**Calculated band gaps for crystals that contain phosphorus**

For 19 crystals that contain phosphorus, I give the band gaps below. These are calculated values, obtained with GLLB-SC as implemented in GPAW 26.7.0. The geometries come from an earlier relaxation with PBEsol. The mean atomic mass needs no calculation. It is fixed by the formula.

```
crystal,structure,band gap (eV),mean atomic mass (u)
Ga5As3P2,Imm2,1.74,64
RuP4,P2_1/c,1.08,45
Mg3AsP,P-3m1,2.37,36
GaIn3P4,P-43m,1.71,67
Ga3InAs2P2,Pmm2,1.30,67
Al2GaP3,P3m1,2.67,36
Al5GaP6,P31m,2.84,33
Al3InP4,Pm,2.63,40
OsP2,Pnnm,1.36,84
Al2GaAsP2,P3m1,2.42,43
Mg3P2,P-3m1,2.55,27
BiPO4,Cmcm,6.48,51
MgZnPI,Pm,1.80,62
AlTlAsP,P3m1,0.64,84
ZnCdP4,F222,1.49,50
RuOsP4,P2_1/c,1.04,69
VPO5,C2/m,3.26,23
Ga2AsP,Cm,1.67,61
Ga6SbAsP4,Pm,1.00,62
```

The band gap is largest for BiPO4 and smallest for AlTlAsP, at 6.48 eV and 0.64 eV respectively. Where the mean atomic mass is higher, the band gap is usually smaller. I note an exception in Ga5As3P2 and RuP4. The mean atomic mass is 64 u for Ga5As3P2 and 45 u for RuP4, and the band gap is 1.74 eV and 1.08 eV, so the band gap of Ga5As3P2 is larger. I find another exception in BiPO4 and Mg3AsP: BiPO4 has the higher mean atomic mass of the two (51 u versus 36 u) and still shows a larger band gap (6.48 eV versus 2.37 eV). BiPO4 and ZnCdP4 have nearly the same mean atomic mass (51 u and 50 u), but clearly different band gaps: 6.48 eV and 1.49 eV.